This table holds calculated density, maximum zone-centre phonon frequency without LO shift and mean nearest-neighbour distance for 14 crystals that contain tin. The method was r2SCAN+D3(BJ), run in the unnamed plane-wave code. The mean atomic mass is not a calculated result. It follows from the formula.

| crystal | density (g/cm³) | max. phonon at Γ, no LO shift (cm⁻¹) | mean nearest-neighbour distance (Å) | mean atomic mass (u) |
|---|---|---|---|---|
| SiGeSnN4 (P2_1/m) | 5.1 | 992.5 | 1.7975 | 39.35 |
| Si7SnC8 (P3m1) | 3.9 | 965.8 | 1.8898 | 25.71 |
| Si3SnO8 (Immm) | 5.2 | 954.1 | 1.7946 | 27.58 |
| SnSiO4 (Cmmm) | 6.0 | 867.4 | 1.8287 | 35.13 |
| KSn2BiO6 (C2/m) | 5.4 | 743.4 | 2.0781 | 58.15 |
| SnO2 (CdI2 type) | 6.3 | 520.5 | 2.0891 | 50.24 |
| PtSnS4 (P3m1) | 5.8 | 366.0 | 2.4743 | 73.67 |
| SnS2 (R-3m) | 4.4 | 362.5 | 2.5690 | 60.94 |
| NbSn3S8 (P-3m1) | 4.3 | 342.2 | 2.5225 | 58.79 |
| HfSnSe2S2 (P3m1) | 5.9 | 332.3 | 2.6034 | 86.54 |
| SnSeS (P3m1) | 5.2 | 318.9 | 2.6273 | 76.58 |
| SnSeS (P2/m) | 5.1 | 316.3 | 2.6223 | 76.58 |
| ZnSnSe2 (R3m) | 5.2 | 249.3 | 2.5445 | 85.51 |
| BaNaAgSnSe4 (C2) | 5.1 | 239.1 | 2.7007 | 87.85 |

No clear trend links the mean nearest-neighbour distance to the density in these crystals. The crystals that contain oxygen number 4. They have a mean density of 5.7 g/cm³. For the rest it is 5.0 g/cm³.